We calculated the mean nearest-neighbour distance, density and Debye temperature of 7 elemental crystals with MS2, using VASP 6.6.1, and list them in the following table.

```
crystal  structure  mean nearest-neighbour distance (Å)  density (g/cm³)  elastic Debye temperature (K)
V              bcc                                2.575            6.436                          307.9
Te          P3_121                                2.869            6.477                          177.2
Cu             fcc                                2.506            9.484                          409.6
Mo             bcc                                2.725           10.227                          480.7
Au             fcc                                2.879           19.377                          148.7
W              bcc                                2.734           19.399                          382.1
Pt             fcc                                2.761           21.762                          228.3
```

Values of Debye temperature range from 148.7 K for Au to 480.7 K for Mo. In most cases, the higher the Debye temperature, the smaller the mean nearest-neighbour distance. Mo runs against this trend: its Debye temperature is higher than that of V (480.7 K against 307.9 K), yet its mean nearest-neighbour distance is larger (2.725 Å against 2.575 Å).